We calculated the formation energy and band gap for 13 crystals of space group I-4m2 that contain sulfur and collected the results in the table below. The method was PBEsol, and the program was SIESTA. The mean atomic mass in the table was not a result of the calculations. It followed directly from the chemical formula. Band gaps from PBEsol usually fall below the measured values.

```
crystal,formation energy (eV/atom),band gap (eV),mean atomic mass (u)
Hg5TeS4,-0.23,0.0,125.88
Pb5TeS4,-0.30,0.4,129.18
Hg7Se2S5,-0.30,0.0,123.03
Pb5SeS4,-0.34,0.6,124.32
In2GeS4,-0.45,0.0,61.50
LiZnAgS2,-0.49,0.5,48.86
Cd3TeS2,-0.51,0.6,88.16
Zn3TeS2,-0.53,1.2,64.64
Cd5TeS4,-0.56,0.6,81.79
Zn2Cd3TeS4,-0.60,0.5,72.38
Zn5Se4S,-0.60,1.6,67.48
LiZnInS2,-0.73,1.4,50.25
NaLiZnS2,-1.05,2.0,31.89
```

As a rule, a higher formation energy went along with a smaller band gap in this table. The rule was a tendency, and it had exceptions. Not all crystals followed this. Compared with Zn2Cd3TeS4, Pb5SeS4 had a higher formation energy, -0.34 eV/atom against -0.60 eV/atom, and still a larger band gap, 0.6 eV against 0.5 eV.